## Table of maximum zone-centre phonon frequency without LO shift, longitudinal speed of sound and Poisson's ratio for crystals of four elements

The table lists 8 crystals of four elements with their maximum zone-centre phonon frequency without LO shift, longitudinal speed of sound and Poisson's ratio. We calculate all values with GFN1-xTB in tblite 0.8.0.

```
crystal,structure,"max. phonon at Γ, no LO shift (cm⁻¹)",longitudinal speed of sound (km/s),Poisson's ratio
Al2Ga6As7P,P3m1,398.02,4.539,0.275
Al3Ga3As4P2,Cm,386.49,5.151,0.283
Al3Ga3As5P,P3m1,403.76,4.820,0.285
Al3Ga2As3P2,R3m,415.11,5.345,0.286
Ga8Sb2As3P3,Pm,323.13,4.601,0.292
Al6SbAsP4,Cm,418.31,6.091,0.296
AlGa4As4N,I-4m2,369.91,4.601,0.298
Al2Ga5SbAs6,R3m,380.52,4.245,0.343
```

Al6SbAsP4 has the highest maximum zone-centre phonon frequency without LO shift in the table, at 418.31 cm⁻¹. Ga8Sb2As3P3 has the lowest, at 323.13 cm⁻¹. The table shows a trend. The maximum zone-centre phonon frequency without LO shift is usually higher in crystals whose longitudinal speed of sound is higher. An exception is Ga8Sb2As3P3 against Al2Ga5SbAs6. Its longitudinal speed of sound is higher (4.601 km/s against 4.245 km/s), yet its maximum zone-centre phonon frequency without LO shift is lower (323.13 cm⁻¹ against 380.52 cm⁻¹).